**Computed lattice parameter a, degree of spin polarisation near the Fermi level, maximum atomic spin moment and Fermi velocity of selected crystals of space group F-43m that contain platinum**

For 6 crystals of space group F-43m that contain platinum, the lattice parameter a, degree of spin polarisation near the Fermi level, maximum atomic spin moment and Fermi velocity were calculated with LDA using VASP 6.6.1, and the results are collected in the table below.

| crystal | a (Å) | degree of spin polarisation (%) | max. spin moment of an atom (μB) | mean Fermi velocity (×10⁵ m/s) |
|---|---|---|---|---|
| MnAgPtSn | 6.363 | 1.71 | 3.56 | 6.3 |
| MnAgPtGe | 6.193 | 5.28 | 3.55 | 5.1 |
| TaMnAlPt | 6.081 | 11.42 | 0.25 | 2.5 |
| MnAgPtPb | 6.498 | 17.79 | 3.71 | 5.5 |
| MnGaAgPt | 6.127 | 27.11 | 3.42 | 5.5 |
| MnAlAgPt | 6.121 | 29.88 | 3.38 | 5.4 |

MnAgPtPb has the largest lattice parameter a in the table, at 6.498 Å, whereas the smallest lattice parameter a belongs to TaMnAlPt, at 6.081 Å. The order of the crystals by lattice parameter a and by maximum atomic spin moment is identical throughout the table.